## Crystals of three elements: band gap and effective hole mass

The table below lists the band gap and effective hole mass of 8 crystals of three elements, calculated with PBEsol in VASP. You can get the mean atomic mass from the formula alone, without any calculation of the crystal.

| crystal | structure | mean atomic mass (u) | band gap (eV) | hole mass (mₑ) |
|---|---|---|---|---|
| Zn5Te2S3 | C2 | 68 | 1.5 | 0.3 |
| Ag2GeS3 | Cc | 64 | 0.3 | 0.2 |
| CsYO2 | P6_3/mmc | 63 | 2.8 | 1.0 |
| AlIn3S6 | R3 | 56 | 0.9 | 0.7 |
| Ga5In2N7 | I-4m2 | 48 | 0.7 | 0.2 |
| Ga2CdO4 | Cc | 45 | 1.0 | 0.9 |
| Mg2Zn3S5 | R3m | 41 | 2.3 | 0.5 |
| Na2TeO3 | Pma2 | 37 | 2.5 | 1.8 |

- In most cases a crystal with a larger band gap than another also has a larger effective hole mass.
- AlIn3S6 and Zn5Te2S3 break the rule: Zn5Te2S3 has a larger band gap (1.5 eV against 0.9 eV) and still a smaller effective hole mass (0.3 mₑ against 0.7 mₑ).
- Mg2Zn3S5 and Ga2CdO4 also break the trend. Of the two, Mg2Zn3S5 has the larger band gap, 2.3 eV compared with 1.0 eV, yet its effective hole mass, 0.5 mₑ, is smaller than that of Ga2CdO4, 0.9 mₑ.
- Averaged over the 3 crystals that contain oxygen, the band gap is 2.1 eV. The remaining crystals average 1.1 eV.